# Calculated defect formation energy, outward shift of the neighbours and maximum shift of a host atom of point defects in crystals that contain titanium

The following table reports calculated defect formation energy, outward shift of the neighbours and maximum shift of a host atom for 8 point defects in crystals that contain titanium, obtained with LDA in Quantum ESPRESSO.

```
crystal    crystal structure                               defect  defect formation energy (eV)  mean outward shift of neighbours (Å)  max. shift of a host atom (Å)
Sr2TiMnO6               I4/m  Mn-on-Ti antisite, cell of 40 atoms                          5.29                                −0.038                          0.169
TiAlMoC                P-6m2  Al-on-Mo antisite, cell of 32 atoms                          1.19                                 0.011                          0.029
Ti4CN3                  Pmmm    N-on-C antisite, cell of 32 atoms                         −2.40                                 0.013                          0.015
Ti3V2Si3            P6_3/mcm   Ti-on-V antisite, cell of 32 atoms                         −0.08                                 0.033                          0.041
TiBrCl                P4/nmm         Cl vacancy, cell of 23 atoms                          3.54                                 0.045                          0.316
TiAlRu2              Heusler  Al-on-Ru antisite, cell of 32 atoms                         −0.06                                 0.076                          0.085
TiN                rock salt          N vacancy, cell of 53 atoms                         −1.00                                 0.085                          0.085
KLaTi2O6              P4/mmm         La vacancy, cell of 39 atoms                         13.35                                 0.105                          0.127
```

- The maximum shift of a host atom and the defect formation energy are positively correlated: where the maximum shift of a host atom is larger, the defect formation energy is usually higher too.
- For the N vacancy in TiN and the Al-on-Mo antisite in TiAlMoC the trend is reversed: the N vacancy in TiN has the larger maximum shift of a host atom of the two (0.085 Å against 0.029 Å), while its defect formation energy is lower (−1.00 eV against 1.19 eV).
- The highest defect formation energy in the table belongs to the La vacancy in KLaTi2O6 (13.35 eV) and the lowest defect formation energy to the N-on-C antisite in Ti4CN3 (−2.40 eV).

Only neutral defects are considered here, and the energies assume that atoms are exchanged with the pure elements.